# Calculated elastic constant C12 and elastic constant C11 of crystals of space group Pm-3m that contain oxygen

The table lists the elastic constant C12 and elastic constant C11 of 16 crystals of space group Pm-3m that contain oxygen. All values were calculated with PBEsol in GPAW.

```
crystal  C12 (GPa)  C11 (GPa)
BaCa3O          28      24.44
K3AuO            8      45.69
Na3AuO          17      70.65
Ba3PbO          22      74.63
Ba3SnO          22      78.91
Ba3GeO          20      85.25
Cd3SnO          70      86.88
Sr3SnO          25      97.41
Ba4Se3O         15      98.86
Ca3PbO          30     112.01
Ca3SnO          31     118.03
Ca3GeO          29     130.11
Sr3ZnO4         54     195.49
Ca3ZnO4         68     239.17
Mg3ZnO4        106     288.34
Mg3CuO4        111     305.39
```

Crystals with a higher elastic constant C12 mostly have a higher elastic constant C11 as well. BaCa3O and Ba4Se3O go against this tendency. The elastic constant C12 of BaCa3O is higher, at 28 GPa against 15 GPa. Yet its elastic constant C11 is lower, at 24.44 GPa against 98.86 GPa. The tendency also fails for Cd3SnO and Ca3GeO. Here Cd3SnO has a higher elastic constant C12 (70 GPa versus 29 GPa). Its elastic constant C11, however, is lower (86.88 GPa versus 130.11 GPa).